Calculations with vdW-DF-cx, run in SIESTA, supplied the density, density of states near the Fermi level and volume per atom of the 17 crystals of space group Cmmm collected in the table below. Unlike the other columns, the mean atomic mass needs no calculation of this kind, since it comes straight from the formula.

\begin{tabular}{lrrrr}
\hline
crystal & density (g/cm³) & DOS within 0.2 eV of the Fermi level (states/eV per atom) & volume per atom (Å³) & mean atomic mass (u) \\
\hline
S & 3.146 & 0.445 & 16.92 & 32.1 \\
TiVSi2 & 4.716 & 0.641 & 13.64 & 38.7 \\
ZrTiSi2 & 5.006 & 0.536 & 16.19 & 48.8 \\
TiNbO4 & 5.092 & 0.559 & 11.13 & 34.1 \\
TiNbSi2 & 5.387 & 0.506 & 15.18 & 49.2 \\
ZrSi & 5.574 & 0.462 & 17.77 & 59.7 \\
ZrV & 6.735 & 1.762 & 17.53 & 71.1 \\
HfTiSi2 & 7.349 & 0.498 & 15.96 & 70.6 \\
NbV & 7.710 & 1.549 & 15.49 & 71.9 \\
TiTaSi2 & 7.798 & 0.528 & 15.17 & 71.2 \\
TiIrO4 & 7.921 & 0.367 & 10.62 & 50.7 \\
InWO4 & 8.156 & 0.215 & 12.31 & 60.4 \\
ZrHfN & 10.083 & 0.469 & 15.57 & 94.6 \\
TaV & 12.321 & 1.641 & 15.63 & 115.9 \\
Al3Au5 & 13.437 & 0.230 & 16.46 & 133.2 \\
Al3Pt5 & 14.975 & 0.311 & 14.64 & 132.0 \\
Al3Ir5 & 15.492 & 0.766 & 13.96 & 130.3 \\
\hline
\end{tabular}

TiIrO4 has the smallest volume per atom in the table (10.62 Å³), and ZrSi the largest (17.77 Å³). The volume per atom and the density show no clear connection in this table. The mean atomic mass divided by the volume per atom gives the density. Expressed in u and Å³, that ratio becomes a value in g/cm³ once it is multiplied by 1.6605. Among the 3 entries that contain oxygen, the mean volume per atom is 11.35 Å³, while for the others it is 15.72 Å³. Replacing a single element with the next one down its group does not change the volume per atom in one consistent direction: TiVSi2 13.64 Å³, TiNbSi2 15.18 Å³, TiTaSi2 15.17 Å³. ZrTiSi2 and Al3Au5 are almost identical in volume per atom, at 16.19 Å³ and 16.46 Å³, yet their density differs clearly: 5.006 g/cm³ against 13.437 g/cm³.